## Tabulated density of states near the Fermi level and mean nearest-neighbour distance of films that contain titanium

This table collects the density of states near the Fermi level and mean nearest-neighbour distance of 12 films that contain titanium. Each value was calculated in the unnamed plane-wave code with r2SCAN+D3(BJ)-ATM.

```json
[
  {"crystal": "ZrTiC2(110)", "crystal structure": "P4/mmm", "film": "15.9 Å", "DOS within 0.2 eV of the Fermi level (states/eV per atom)": 0.145, "mean nearest-neighbour distance (Å)": 2.215},
  {"crystal": "Ti3MoSi2C6(100)", "crystal structure": "C2", "film": "14.5 Å", "DOS within 0.2 eV of the Fermi level (states/eV per atom)": 0.293, "mean nearest-neighbour distance (Å)": 1.907},
  {"crystal": "Ti2CN(11-20)", "crystal structure": "R-3m", "film": "7.5 Å", "DOS within 0.2 eV of the Fermi level (states/eV per atom)": 0.316, "mean nearest-neighbour distance (Å)": 2.048},
  {"crystal": "Ti4O5(100)", "crystal structure": "I4/m", "film": "6.6 Å", "DOS within 0.2 eV of the Fermi level (states/eV per atom)": 0.332, "mean nearest-neighbour distance (Å)": 1.973},
  {"crystal": "HfTiN2(001)", "crystal structure": "Pmmn", "film": "10.5 Å", "DOS within 0.2 eV of the Fermi level (states/eV per atom)": 0.395, "mean nearest-neighbour distance (Å)": 2.159},
  {"crystal": "LaTiO3(100)", "crystal structure": "Pnma", "film": "11.2 Å", "DOS within 0.2 eV of the Fermi level (states/eV per atom)": 0.420, "mean nearest-neighbour distance (Å)": 2.046},
  {"crystal": "TiIrO4(100)", "crystal structure": "Cmmm", "film": "12.7 Å", "DOS within 0.2 eV of the Fermi level (states/eV per atom)": 0.444, "mean nearest-neighbour distance (Å)": 1.914},
  {"crystal": "TiWSi2Ge2(110)", "crystal structure": "F222", "film": "8.2 Å", "DOS within 0.2 eV of the Fermi level (states/eV per atom)": 0.451, "mean nearest-neighbour distance (Å)": 2.507},
  {"crystal": "HfTiSi3Ge(100)", "crystal structure": "C2", "film": "6.5 Å", "DOS within 0.2 eV of the Fermi level (states/eV per atom)": 0.495, "mean nearest-neighbour distance (Å)": 2.536},
  {"crystal": "TiAl2(100)", "crystal structure": "Cmmm", "film": "5.9 Å", "DOS within 0.2 eV of the Fermi level (states/eV per atom)": 0.575, "mean nearest-neighbour distance (Å)": 2.744},
  {"crystal": "TiGe2(100)", "crystal structure": "Fddd", "film": "3.7 Å", "DOS within 0.2 eV of the Fermi level (states/eV per atom)": 0.597, "mean nearest-neighbour distance (Å)": 2.517},
  {"crystal": "TiAl2Ag(110)", "crystal structure": "P4/mmm", "film": "4.1 Å", "DOS within 0.2 eV of the Fermi level (states/eV per atom)": 0.676, "mean nearest-neighbour distance (Å)": 2.714}
]
```

Of all entries, TiAl2Ag(110) shows the highest density of states near the Fermi level and ZrTiC2(110) the lowest, with values of 0.676 states/eV per atom and 0.145 states/eV per atom. For most pairs of crystals, the one with the higher density of states near the Fermi level also has the larger mean nearest-neighbour distance. The trend does not hold for TiIrO4(100) and ZrTiC2(110). Although the density of states near the Fermi level of TiIrO4(100) is higher, at 0.444 states/eV per atom compared with 0.145 states/eV per atom, its mean nearest-neighbour distance is smaller: 1.914 Å against 2.215 Å. Splitting the table by whether the crystals contain carbon gives a mean density of states near the Fermi level of 0.251 states/eV per atom for those 3 and 0.487 states/eV per atom for the rest. Although the density of states near the Fermi level of TiIrO4(100) (0.444 states/eV per atom) is close to that of TiWSi2Ge2(110) (0.451 states/eV per atom), their mean nearest-neighbour distance differs clearly: 1.914 Å against 2.507 Å.